Values of maximum zone-centre phonon frequency without LO shift, minimum optical phonon frequency and density across crystals of space group P4/nmm

We report the calculated maximum zone-centre phonon frequency without LO shift, minimum optical phonon frequency and density of 14 crystals of space group P4/nmm. All values come from PBEsol runs in the unnamed plane-wave code.

| crystal | max. phonon at Γ, no LO shift (cm⁻¹) | min. optical phonon at Γ (cm⁻¹) | density (g/cm³) |
|---|---|---|---|
| YClO | 520.0 | 98.52 | 4.747 |
| YAlPt2P | 370.8 | 55.56 | 10.182 |
| SrCuSeF | 301.9 | 48.83 | 5.891 |
| ThBiSe | 158.4 | 53.09 | 10.600 |
| LaGaRu | 235.2 | 76.52 | 7.765 |
| NaAuSe | 171.3 | -86.73 | 7.907 |
| MnZnGe | 284.6 | 100.71 | 7.587 |
| NaSiSn | 248.9 | 60.19 | 3.598 |
| KAgTe | 134.1 | 15.26 | 5.195 |
| PtRh | 239.9 | 88.98 | 17.334 |
| BaIn2 | 128.7 | 54.42 | 6.121 |
| TaCrN | 591.7 | 107.79 | 12.580 |
| NaMgGe | 282.6 | 96.11 | 2.844 |
| TiTaSi | 390.0 | 134.63 | 8.770 |

The density and the minimum optical phonon frequency show no clear relation in this table. LaGaRu (density 7.765 g/cm³, minimum optical phonon frequency 76.52 cm⁻¹) and NaAuSe (density 7.907 g/cm³, minimum optical phonon frequency -86.73 cm⁻¹) match in density but not in minimum optical phonon frequency. Imaginary phonon frequencies are listed as negative values. Their presence means the structure is not stable in this form.